For 12 crystals of three elements, we compute the mean nearest-neighbour distance and density with PBE+D2, using ABINIT, and collect the results in the table below. We do not calculate the mean atomic mass. We take it from the formula of each crystal.

| crystal | structure | mean nearest-neighbour distance (Å) | mean atomic mass (u) | density (g/cm³) |
|---|---|---|---|---|
| MoTeSe | P6_3mc | 2.610 | 100.8 | 7.33 |
| ZnCdTe2 | P-4m2 | 2.688 | 108.2 | 5.77 |
| ZnSnTe2 | P-6m2 | 2.729 | 109.8 | 5.06 |
| MgCdTe2 | P-4m2 | 2.793 | 98.0 | 4.79 |
| GaAlN2 | P3m1 | 1.917 | 31.2 | 4.66 |
| GaAlAs2 | P3m1 | 2.439 | 61.6 | 4.57 |
| ZnSnS2 | P-6m2 | 2.430 | 62.1 | 3.88 |
| TiSiC2 | P3m1 | 1.919 | 25.0 | 3.56 |
| GaAlP2 | P3m1 | 2.349 | 39.7 | 3.29 |
| B2PN | P-6m2 | 1.682 | 16.7 | 2.37 |
| Na2HCl | R-3m | 2.533 | 20.6 | 1.94 |
| Li3NbS4 | P-43m | 2.365 | 30.2 | 1.88 |

Crystals with a larger mean nearest-neighbour distance tend to have a higher mean atomic mass as well. Na2HCl does not follow this trend. Its mean nearest-neighbour distance is larger than that of GaAlP2 (2.533 Å against 2.349 Å), but its mean atomic mass is lower (20.6 u against 39.7 u).